Density of states near the Fermi level and work function of films that contain molybdenum

What we had here were 7 films that contain molybdenum, and for each of them we calculated the density of states near the Fermi level and work function with vdW-DF2, using SIESTA. The geometries came from an earlier relaxation with PBEsol.

```
crystal      crystal structure                    film  DOS within 0.2 eV of the Fermi level (states/eV per atom)  work function (eV)
W3Mo2(010)                Fmmm                   6.7 Å                                                       0.89               4.590
WMoO5(010)                Amm2                   9.3 Å                                                       0.32               4.232
WMo2(010)                 C2/m                   4.4 Å                                                       1.02               4.215
Fe2Mo7(111)                  –  8 Å, Fe at the surface                                                       0.77               4.189
TaMoC2(100)               Imm2                   5.9 Å                                                       0.52               4.024
W2Mo7(111)                   –   8 Å, W at the surface                                                       0.69               3.938
Nb2Mo7(111)                  –  8 Å, Nb at the surface                                                       0.83               3.422
```

The largest work function in the table belonged to W3Mo2(010) (4.590 eV), and the smallest work function belonged to Nb2Mo7(111) (3.422 eV). Between work function and density of states near the Fermi level we found no clear relation in this table. The 4 crystals that contain tungsten had a mean work function of 4.244 eV, compared with 3.878 eV for the others.